Surface energy and mean nearest-neighbour distance across films with (110) faces that contain silver

This covers 13 films with (110) faces that contain silver. For each one the table gives surface energy and mean nearest-neighbour distance, calculated with PET-MAD-S 1.6 in UPET 0.3.1.

| crystal | crystal structure | film | surface energy (J/m²) | mean nearest-neighbour distance (Å) |
|---|---|---|---|---|
| Zr4AgAu(110) | P4/mmm | 6.9 Å | 1.847 | 2.904 |
| CdAg(110) | CsCl type | 14.1 Å | 0.789 | 2.898 |
| ScAg(110) | CsCl type | 7.2 Å | 1.289 | 2.879 |
| ZrAg5(110) | P4/mmm | 8.3 Å | 1.216 | 2.858 |
| MgAg(110) | CsCl type | 9.3 Å | 0.969 | 2.825 |
| LiCdAg2(110) | Heusler | 4.7 Å | 0.725 | 2.805 |
| LiAg2Sn(110) | Heusler | 9.3 Å | 0.649 | 2.795 |
| Li2AgPb(110) | F-43m | 9.4 Å | 0.609 | 2.783 |
| MgAlAg2(110) | Heusler | 6.9 Å | 0.936 | 2.763 |
| ZnCuAgPt(110) | Pmm2 | 11.2 Å | 1.135 | 2.588 |
| InAgSe2(110) | I-42d | 6.4 Å | 0.346 | 2.558 |
| AlAgSe2(110) | I-42d | 6.4 Å | 0.432 | 2.399 |
| AgGaS2(110) | I-42d | 8.2 Å | 0.458 | 2.299 |

AgGaS2(110) has the smallest mean nearest-neighbour distance here, 2.299 Å. At the other end is Zr4AgAu(110), with 2.904 Å. Mean nearest-neighbour distance and surface energy tend to go together. Where the mean nearest-neighbour distance is larger, the surface energy is usually higher too.

ZnCuAgPt(110) and LiCdAg2(110) are a counterexample. With 2.805 Å against 2.588 Å, LiCdAg2(110) has the larger mean nearest-neighbour distance. But its surface energy is lower: 0.725 J/m², against 1.135 J/m² for ZnCuAgPt(110). For CdAg(110) the mean nearest-neighbour distance is 2.898 Å, for Zr4AgAu(110) it is 2.904 Å, so nearly the same. The surface energy is 0.789 J/m² for CdAg(110) but 1.847 J/m² for Zr4AgAu(110).